## Status of the Fermi velocity and density of states near the Fermi level calculations for elemental crystals

So far I have finished 12 elemental crystals. The table shows their Fermi velocity and density of states near the Fermi level, all calculated with PBEsol+SOC in FLEUR. The starting point was a set of structures relaxed earlier with PBEsol.

| crystal | structure | mean Fermi velocity (×10⁵ m/s) | DOS within 0.2 eV of the Fermi level (states/eV per atom) |
|---|---|---|---|
| W | bcc | 8.0 | 0.43 |
| Zr | bcc | 4.3 | 1.67 |
| Lu | hcp | 3.0 | 1.65 |
| Hf | hcp | 3.4 | 0.81 |
| Sb | fcc | 13.8 | 0.68 |
| Hf | bcc | 4.0 | 1.81 |
| Ta | bcc | 6.0 | 1.36 |
| Os | hcp | 7.6 | 0.61 |
| Pd | fcc | 2.9 | 2.07 |
| W | hcp | 4.9 | 0.95 |
| Cd | hcp | 13.3 | 0.23 |
| Cu | fcc | 10.8 | 0.30 |

As far as I can see, the Fermi velocity tends to run against the density of states near the Fermi level: where the density of states near the Fermi level is higher, the Fermi velocity is usually lower. The trend does not hold for Zr and Hf (hcp). Although the density of states near the Fermi level of Zr is higher (1.67 states/eV per atom compared with 0.81 states/eV per atom), its Fermi velocity of 4.3 ×10⁵ m/s is higher than the 3.4 ×10⁵ m/s of Hf (hcp). Sb comes out with the highest Fermi velocity in the table, 13.8 ×10⁵ m/s, while the lowest Fermi velocity, 2.9 ×10⁵ m/s, belongs to Pd.